Crystals of space group Cm: mean nearest-neighbour distance and band gap

For 11 crystals of space group Cm, the mean nearest-neighbour distance and band gap were calculated with r2SCAN using VASP. The results are collected in the following table. The mean atomic mass is derived from the formula alone and does not come from the calculations.

```
crystal      mean nearest-neighbour distance (Å)  mean atomic mass (u)  band gap (eV)
BaNaP6                                    2.4070                    43           0.00
Ga2InSb2As                                2.5691                    95           0.00
Al5BP3N3                                  1.9497                    23           0.30
AlGaIn3As4P                               2.4906                    77           0.71
Al4InSb2P3                                2.4452                    56           1.22
YAl3B2N6                                  1.6885                    23           1.25
MgCdO2                                    2.0238                    42           1.44
Ga3InO6                                   1.8807                    42           2.26
ScAlIn2O6                                 1.9808                    40           2.90
CaMg2CdS4                                 2.4897                    41           3.03
LaLuY2O6                                  2.2585                    59           4.47
```

The mean nearest-neighbour distance ranges from 1.6885 Å for YAl3B2N6 to 2.5691 Å for Ga2InSb2As. There is a general tendency for the mean atomic mass to be higher in crystals whose mean nearest-neighbour distance is larger.

Comparing CaMg2CdS4 with LaLuY2O6 gives a counterexample. The mean nearest-neighbour distance is larger for CaMg2CdS4 (2.4897 Å against 2.2585 Å), while the mean atomic mass is lower (41 u against 59 u). The same departure is seen for ScAlIn2O6 relative to Ga3InO6. Although ScAlIn2O6 has the larger mean nearest-neighbour distance (1.9808 Å against 1.8807 Å for Ga3InO6), its mean atomic mass, 40 u, is lower than that of Ga3InO6, which is 42 u. AlGaIn3As4P and CaMg2CdS4 have nearly the same mean nearest-neighbour distance (2.4906 Å and 2.4897 Å) but clearly different values of the mean atomic mass (77 u and 41 u).